### Calculated substitution energy, density of states near the Fermi level and change in volume per atom for point defects in crystals that contain aluminium

The table below lists the substitution energy, density of states near the Fermi level and change in volume per atom of 8 point defects in crystals that contain aluminium, all calculated with PBEsol in the unnamed code.

| crystal | crystal structure | defect | substitution energy (eV) | DOS within 0.4 eV of the Fermi level (states/eV per atom) | change in volume (%) |
|---|---|---|---|---|---|
| AlIr | CsCl type | Au-doped, cell of 32 atoms | 2.1 | 0.374 | 1.18 |
| Al4Ni3Rh | P4/mmm | Cu-doped, cell of 32 atoms | 0.8 | 0.450 | 0.54 |
| Ti2Al2RhIrRu2 | I4mm | Ni-doped, cell of 32 atoms | 1.1 | 0.344 | -0.53 |
| Al2GaCo3 | P4/mmm | Pb-doped, cell of 24 atoms | 3.1 | 0.584 | 3.85 |
| Al2NiO4 | spinel | Sn-doped, cell of 56 atoms | 4.4 | 0.420 | 2.01 |
| AlPt3 | P4/mbm | Ag-doped, cell of 32 atoms | 0.6 | 0.490 | 0.35 |
| MnAlGe | P4/nmm | Hg-doped, cell of 24 atoms | 1.2 | 0.534 | 1.90 |
| AlRu | CsCl type | Sb-doped, cell of 32 atoms | 1.5 | 0.610 | 2.11 |

In the substitution energy column the two ends are Sn-doped Al2NiO4 and Ag-doped AlPt3: Sn-doped Al2NiO4 has the highest substitution energy with 4.4 eV, and Ag-doped AlPt3 the lowest substitution energy with 0.6 eV. If you compare two crystals from the table, the one with the larger change in volume per atom usually also has the higher substitution energy. The tendency does not hold for Cu-doped Al4Ni3Rh and Ni-doped Ti2Al2RhIrRu2. The change in volume per atom of Cu-doped Al4Ni3Rh is larger, 0.54 % compared with -0.53 %, but its substitution energy, 0.8 eV, is lower than that of Ni-doped Ti2Al2RhIrRu2, 1.1 eV. We treat the defects as neutral, and the defect energies assume that atoms are exchanged with the pure elements.